Here we look at 6 point defects in crystals that contain molybdenum. Their density of states near the Fermi level, maximum shift of a host atom and outward shift of the neighbours, given in the table, come from calculations with GFN1-xTB carried out in tblite.

```
crystal,crystal structure,defect,DOS within 0.4 eV of the Fermi level (states/eV per atom),max. shift of a host atom (Å),mean outward shift of neighbours (Å)
NbMoS4,P-6m2,"Nb vacancy, cell of 23 atoms",0.5,0.04,0.00
NbWMo2S8,Pmm2,"S vacancy (site 1 of 4), cell of 23 atoms",0.4,0.14,-0.09
NbW2MoS8,Pmm2,"S vacancy (next to 2 Mo and 1 W), cell of 23 atoms",0.3,0.14,-0.09
NbMo3S8,Pmm2,"S vacancy (site 3 of 4), cell of 23 atoms",0.2,0.19,-0.14
TiWMo2Se8,P-6m2,"Se vacancy (site 4 of 4), cell of 35 atoms",0.3,0.22,-0.18
TaWMo2Se8,Pmm2,"Se vacancy (site 1 of 4), cell of 23 atoms",0.3,0.38,-0.28
```

Of all the crystals in the table, the Se vacancy in TaWMo2Se8 has the largest maximum shift of a host atom, 0.38 Å, and the Nb vacancy in NbMoS4 the smallest, 0.04 Å.